**Substitution energy and distance to the site's neighbours for point defects in crystals that contain arsenic**

Below are substitution energy and distance to the site's neighbours of 14 point defects in crystals that contain arsenic, all computed with PBE in VASP.

| crystal | crystal structure | defect | substitution energy (eV) | mean distance to neighbours (Å) |
|---|---|---|---|---|
| BaCuRuAs2 | I-4m2 | La-doped, cell of 25 atoms | -0.1 | 3.36 |
| SrAuAs | Cmcm | Te-doped, +3% biaxial strain in the (10-10) plane, cell of 24 atoms | 0.2 | 2.87 |
| GaIn2SbAs2 | P3m1 | Zn-doped, cell of 24 atoms | 0.5 | 2.61 |
| In4SbAsP2 | R3m | Ge-doped, cell of 32 atoms | 1.1 | 2.60 |
| GaInAsP | Pm | Ge-doped, cell of 24 atoms | 1.1 | 2.58 |
| TaAs | I4_1md | P-doped, cell of 36 atoms | -0.8 | 2.57 |
| InAs | zinc blende | Al-doped, cell of 32 atoms | -0.4 | 2.52 |
| GaIn2As2P | Imm2 | Ti-doped, cell of 30 atoms | 0.0 | 2.51 |
| Al6Sb2As3P | Cm | S-doped, cell of 24 atoms | 0.3 | 2.50 |
| Al5GaAs6 | Cm | Ge-doped, cell of 36 atoms | 1.7 | 2.46 |
| GaIn3As2P2 | P-4m2 | Si-doped, cell of 32 atoms | 1.1 | 2.45 |
| BaFeCoAs2 | I-4m2 | Mo-doped, cell of 25 atoms | 0.3 | 2.45 |
| Al3Ga3AsP5 | Cm | Zn-doped, cell of 24 atoms | 1.2 | 2.41 |
| Cu2AuAsS4 | P-42m | Zn-doped, cell of 32 atoms | -1.8 | 2.34 |

The substitution energy is highest for Ge-doped Al5GaAs6, at 1.7 eV, and lowest for Zn-doped Cu2AuAsS4, at -1.8 eV. Sorting by distance to the site's neighbours leaves the substitution energy without a clear pattern. Distance to the site's neighbours barely separates Ge-doped In4SbAsP2 from P-doped TaAs (2.60 Å, 2.57 Å). Substitution energy does: 1.1 eV against -0.8 eV. All defects are neutral, with energies referring to atoms exchanged with the pure elements.